This table gives calculated values, not measured ones: the electron affinity, minimum direct gap and ionisation energy of 8 films with (11-20) faces, obtained with PBE+D3 in SIESTA 5.4.2. A relaxation with PBE precedes these calculations and supplies the crystal structures.

| crystal | crystal structure | film | electron affinity (eV) | minimum direct gap (eV) | ionisation energy (eV) |
|---|---|---|---|---|---|
| Cs3HBr2(11-20) | P-6m2 | 7.3 Å | 0.4 | 2.7 | 3.088 |
| NaLaSeO(11-20) | R3m | 16.0 Å | 1.7 | 1.9 | 3.593 |
| Al2InN3(11-20) | P3m1 | 9.8 Å | 3.9 | 1.2 | 5.134 |
| Ga5As3P2(11-20) | R3m | 4.0 Å | 3.5 | 2.0 | 5.249 |
| Al2AsP(11-20) | R3m | 6.0 Å | 5.0 | 0.3 | 5.300 |
| ZnHgTeS(11-20) | R3m | 6.5 Å | 3.9 | 1.4 | 5.340 |
| Zn2TeS(11-20) | R3m | 8.2 Å | 3.3 | 2.1 | 5.419 |
| MgZnO2(11-20) | P3m1 | 6.6 Å | 3.2 | 2.3 | 5.556 |

Ranking the crystals by electron affinity and by minimum direct gap gives broadly opposite orders, with a larger electron affinity usually meaning a smaller minimum direct gap. The tendency does not hold between Zn2TeS(11-20) and NaLaSeO(11-20): the electron affinity is 3.3 eV for Zn2TeS(11-20) and 1.7 eV for NaLaSeO(11-20), but the minimum direct gap is 2.1 eV for Zn2TeS(11-20) and 1.9 eV for NaLaSeO(11-20), so Zn2TeS(11-20) has the larger minimum direct gap. The minimum direct gap ranges from 0.3 eV for Al2AsP(11-20) to 2.7 eV for Cs3HBr2(11-20).